**Results for crystals of space group R3m: volume per atom and density**

Using CP2K at the PBE level, we calculated the volume per atom and density of 16 crystals of space group R3m. The values are listed below. Note the mean atomic mass column: it comes straight from the formula rather than from the calculations.

```json
[
  {"crystal": "TaVSiC", "mean atomic mass (u)": 68.00, "volume per atom (Å³)": 12.92, "density (g/cm³)": 8.7},
  {"crystal": "Ge9Sn", "mean atomic mass (u)": 77.24, "volume per atom (Å³)": 25.46, "density (g/cm³)": 5.0},
  {"crystal": "In5Sb4P", "mean atomic mass (u)": 109.21, "volume per atom (Å³)": 34.71, "density (g/cm³)": 5.2},
  {"crystal": "Tl3AsSe3", "mean atomic mass (u)": 132.14, "volume per atom (Å³)": 31.69, "density (g/cm³)": 6.9},
  {"crystal": "Si7Ge2Pb", "mean atomic mass (u)": 54.91, "volume per atom (Å³)": 22.86, "density (g/cm³)": 4.0},
  {"crystal": "ScZn3InO6", "mean atomic mass (u)": 41.08, "volume per atom (Å³)": 12.97, "density (g/cm³)": 5.3},
  {"crystal": "SiGe2Pb", "mean atomic mass (u)": 95.14, "volume per atom (Å³)": 27.50, "density (g/cm³)": 5.7},
  {"crystal": "HfTi2Nb2N5", "mean atomic mass (u)": 53.01, "volume per atom (Å³)": 10.56, "density (g/cm³)": 8.3},
  {"crystal": "SiGe2C", "mean atomic mass (u)": 46.34, "volume per atom (Å³)": 16.29, "density (g/cm³)": 4.7},
  {"crystal": "BaTa3O6", "mean atomic mass (u)": 77.62, "volume per atom (Å³)": 12.70, "density (g/cm³)": 10.2},
  {"crystal": "ZnSiSb2", "mean atomic mass (u)": 84.25, "volume per atom (Å³)": 29.09, "density (g/cm³)": 4.8},
  {"crystal": "Y2ScInN4", "mean atomic mass (u)": 49.20, "volume per atom (Å³)": 13.55, "density (g/cm³)": 6.0},
  {"crystal": "La2PdPtBi2", "mean atomic mass (u)": 166.21, "volume per atom (Å³)": 28.49, "density (g/cm³)": 9.7},
  {"crystal": "ZrHf2GeO8", "mean atomic mass (u)": 54.07, "volume per atom (Å³)": 10.57, "density (g/cm³)": 8.5},
  {"crystal": "GaBSb2", "mean atomic mass (u)": 81.01, "volume per atom (Å³)": 24.17, "density (g/cm³)": 5.6},
  {"crystal": "Hg7Te5Se2", "mean atomic mass (u)": 157.15, "volume per atom (Å³)": 35.58, "density (g/cm³)": 7.3}
]
```

On the whole, the mean atomic mass is higher where the volume per atom is larger. Compare SiGe2C with BaTa3O6: SiGe2C has the larger volume per atom (16.29 Å³ against 12.70 Å³) but the lower mean atomic mass (46.34 u against 77.62 u). At the top of the range for volume per atom is Hg7Te5Se2, with 35.58 Å³. At the bottom is HfTi2Nb2N5, with 10.56 Å³. Of the crystals in the table, 3 contain oxygen. Their mean volume per atom is 12.08 Å³, whereas that of the rest is 24.07 Å³.